Crystals that contain oxygen compared by net spin moment per atom and density of states near the Fermi level

This table covers 13 crystals that contain oxygen. For each, it gives the net spin moment per atom and density of states near the Fermi level, calculated with PW91 in SIESTA 5.4.2. We used structures relaxed with PBEsol.

| crystal | structure | net moment per atom (μB) | DOS within 0.2 eV of the Fermi level (states/eV per atom) |
|---|---|---|---|
| LaCoO3 | cubic perovskite | 0.29 | 0.826 |
| TiNbO4 | P-4m2 | 0.15 | 0.689 |
| SrCaRu2O6 | Imm2 | 0.38 | 0.447 |
| GaCuO2 | P3m1 | 0.03 | 0.393 |
| VBO3 | R-3c | 0.40 | 0.390 |
| MoO2 | P4_2/mnm | 0.64 | 0.360 |
| GaInCuO4 | R3m | 0.14 | 0.308 |
| Ba2FeMoO6 | P4/mmm | 0.39 | 0.263 |
| Sr2HfRuO6 | I4/m | 0.20 | 0.263 |
| CrO2 | rutile | 0.67 | 0.212 |
| CrO2 | P4_2/mnm | 0.67 | 0.212 |
| SrFeO3 | cubic perovskite | 0.69 | 0.209 |
| CaFeO3 | cubic perovskite | 0.69 | 0.208 |

In most cases, a larger net spin moment per atom goes with a lower density of states near the Fermi level. Compare SrCaRu2O6 with GaInCuO4. The net spin moment per atom of SrCaRu2O6 is larger, at 0.38 μB against 0.14 μB. But its density of states near the Fermi level is higher, at 0.447 states/eV per atom against 0.308 states/eV per atom. The 3 crystals that contain iron have a mean net spin moment per atom of 0.59 μB. The others have a mean of 0.36 μB.